### Crystals that contain ruthenium: density and formation energy

The following table collects the density and formation energy for 11 crystals that contain ruthenium. Every entry comes from a calculation with HSE06 in VASP 6.6.1.

```
crystal,structure,density (g/cm³),formation energy (eV/atom)
TaCo2Ru,P4/mmm,13.269,0.066
NbRuBi,half-Heusler,11.065,-0.276
Ru2SiGe,Heusler,9.793,-0.605
RuPb2BiO6,Fm-3m,9.279,-0.930
RuSi,CsCl type,8.798,-0.842
NbRuAs,half-Heusler,8.710,-0.743
Al3GaRu2,C2,7.138,-0.813
Ba2ScRuO6,Fm-3m,6.415,-2.631
Ca2RuBiO6,Fm-3m,5.666,-1.658
Sr2ScRuO6,C2/m,5.489,-2.631
Ca2YRuO6,C2/m,4.734,-2.576
```

Comparing the columns, crystals with a higher formation energy mostly have a higher density as well. Compare NbRuAs and RuPb2BiO6. NbRuAs has the higher formation energy, -0.743 eV/atom against -0.930 eV/atom. But its density, 8.710 g/cm³, is lower than the 9.279 g/cm³ of RuPb2BiO6. If we pick out the 5 crystals that contain oxygen, their mean formation energy is -2.085 eV/atom, compared with -0.535 eV/atom for the remaining ones.